### Table of formation energy and refractive index for crystals of four elements

The table holds calculated formation energy and refractive index. It covers 8 crystals of four elements. The calculations used PBEsol in VASP.

```
crystal    structure  formation energy (eV/atom)  long-wavelength refractive index
KYSO            Pmm2                       -2.10                             1.882
TiSiCO6           P2                       -2.27                             1.779
Sr2HfTiO6       Pmm2                       -3.36                             2.241
MgAlSe2I        P2/m                       -0.74                             2.576
CaZnTeSe        P3m1                       -1.01                             2.503
Al2GaAs2P       Imm2                       -0.42                             3.179
Mg4TeSe2S      I-42m                       -1.15                             2.211
BaMgC2O6        R-3m                       -2.25                             1.692
```

The highest refractive index belongs to Al2GaAs2P, at 3.179. The lowest refractive index belongs to BaMgC2O6, at 1.692. As a rule, the formation energy is higher where the refractive index is higher. The rule is not strict. An exception: Sr2HfTiO6 has a higher refractive index than KYSO (2.241 against 1.882). Its formation energy is lower all the same (-3.36 eV/atom against -2.10 eV/atom). Crystals that contain oxygen: 4 entries, mean refractive index 1.898. All others: mean refractive index 2.617. Sr2HfTiO6 and Mg4TeSe2S have nearly the same refractive index: 2.241 and 2.211. Their formation energy differs clearly: -3.36 eV/atom and -1.15 eV/atom.